### Calculated volume per atom, elastic constant C33 and elastic constant C44 for crystals that contain mercury

All 8 crystals that contain mercury in the table were calculated in VASP with r2SCAN+D3(BJ), and the volume per atom, elastic constant C33 and elastic constant C44 given are the resulting values.

\begin{tabular}{lrrr}
\hline
crystal & volume per atom (Å³) & C33 (GPa) & C44 (GPa) \\
\hline
Hg2SeS (P-4m2) & 27.43 & 66.3 & 14.5 \\
HgCdTe2 (P-4m2) & 34.80 & 52.8 & 19.9 \\
HgBr (I4/mmm) & 30.39 & 96.3 & 8.2 \\
HgCl (I4/mmm) & 27.24 & 82.4 & 8.9 \\
CdHgS2 (P-4m2) & 25.43 & 72.0 & 22.6 \\
HgI (I4/mmm) & 35.89 & 111.0 & 6.2 \\
HgCdSe2 (P-4m2) & 28.84 & 62.4 & 21.1 \\
HgF (I4/mmm) & 18.03 & 218.2 & 13.2 \\
\hline
\end{tabular}

In this set, HgI has the lowest elastic constant C44, at 6.2 GPa, and CdHgS2 the highest elastic constant C44, at 22.6 GPa. Crystals with a higher elastic constant C33 mostly show a lower elastic constant C44, with some exceptions. This does not hold for CdHgS2 and HgCdTe2. The elastic constant C33 of CdHgS2 is higher (72.0 GPa against 52.8 GPa), but its elastic constant C44 of 22.6 GPa is higher than the 19.9 GPa of HgCdTe2. Taking only the 3 crystals that contain cadmium, the mean elastic constant C44 is 21.2 GPa. For the others it is 10.2 GPa.